## Mean nearest-neighbour distance and density in crystals that contain oxygen

Calculations with SevenNet-0 in SevenNet gave the mean nearest-neighbour distance and density of 16 crystals that contain oxygen. The table shows the results. The mean atomic mass comes from the chemical formula, not from the calculations.

```
crystal             mean atomic mass (u)  mean nearest-neighbour distance (Å)  density (g/cm³)
GaPO4 (C222_1)                     27.45                                1.594              3.0
Si2SnCO8 (C2)                      26.24                                1.563              3.4
RbSrCO3F (P-6m2)                   36.01                                1.865              3.5
CaTiO3 (I4/mcm)                    27.19                                2.061              3.9
LaYP2O8 (I-4m2)                    34.81                                1.702              4.4
MgZn2O3 (R3)                       33.84                                1.996              4.6
ZrTi3O8 (I-42m)                    30.23                                1.911              4.7
MgZn2CdO4 (Amm2)                   41.43                                2.018              4.9
MgZn2Cd2O5 (Cm)                    45.99                                2.043              5.4
CaZr2PbO6 (Amm2)                   52.57                                2.128              6.0
ZnGa4CdO8 (F-43m)                  41.76                                2.031              6.1
LuYAl2O6 (R32)                     41.38                                1.966              6.7
La2AlRuO6 (P4/mmm)                 50.19                                2.066              7.0
LiEuHfWO6 (F-43m)                  61.72                                2.176              7.7
ScGaAu2O4 (P-3m1)                  71.58                                2.073              8.9
HfTiPb2O6 (I4mm)                   73.68                                2.067              8.9
```

Crystals with a higher density mostly have a higher mean atomic mass as well. An exception is ZrTi3O8. Its density of 4.7 g/cm³ is higher than the 3.5 g/cm³ of RbSrCO3F. Its mean atomic mass of 30.23 u is lower than the 36.01 u of RbSrCO3F. More room per atom explains why RbSrCO3F is less dense than ZrTi3O8. The volume per atom is 17.3 Å³ for RbSrCO3F and 10.6 Å³ for ZrTi3O8. This outweighs the heavier atoms of RbSrCO3F. LuYAl2O6 likewise goes against the tendency when set beside MgZn2Cd2O5. Its density of 6.7 g/cm³ exceeds the 5.4 g/cm³ of MgZn2Cd2O5. However, the mean atomic mass of LuYAl2O6 is lower: 41.38 u, against 45.99 u for MgZn2Cd2O5. MgZn2Cd2O5 is less dense than LuYAl2O6, although its atoms are heavier. The reason is that they take up more room: 14.1 Å³ per atom against 10.2 Å³.